The table lists the mean nearest-neighbour distance, minimum optical phonon frequency and maximum zone-centre phonon frequency without LO shift of 9 crystals of three elements, calculated with SevenNet-0 in SevenNet 0.13.0.

| crystal | structure | mean nearest-neighbour distance (Å) | min. optical phonon at Γ (cm⁻¹) | max. phonon at Γ, no LO shift (cm⁻¹) |
|---|---|---|---|---|
| Mg2Zn3O5 | Cm | 2.00 | 110.58 | 552.98 |
| GaPt2Re | Heusler | 2.73 | 28.45 | 81.12 |
| Cu2NF | P-4m2 | 1.95 | -56.26 | 558.81 |
| Sc5Zr3Si8 | C2 | 2.60 | 86.93 | 377.49 |
| Ba3V2O7 | I4/mmm | 2.17 | 45.80 | 574.18 |
| LuScTe2 | R-3m | 2.96 | 75.64 | 192.17 |
| Ag3Br2Cl | P-3m1 | 2.88 | -28.78 | 147.29 |
| LuAlO3 | I4/mcm | 1.96 | -196.77 | 796.04 |
| FeNiO2 | P3m1 | 2.15 | -100.22 | 503.08 |

Of the crystals listed, LuScTe2 has the largest mean nearest-neighbour distance (2.96 Å) and Cu2NF the smallest mean nearest-neighbour distance (1.95 Å). The mean nearest-neighbour distance is mostly smaller where the maximum zone-centre phonon frequency without LO shift is higher, though not in every case. The tendency does not hold for Ba3V2O7 and Mg2Zn3O5. Although Ba3V2O7 has the higher maximum zone-centre phonon frequency without LO shift, 574.18 cm⁻¹ compared with 552.98 cm⁻¹, its mean nearest-neighbour distance of 2.17 Å is larger than the 2.00 Å of Mg2Zn3O5. Imaginary phonon frequencies appear in the table as negative values. Their presence means that the structure is not stable in this form.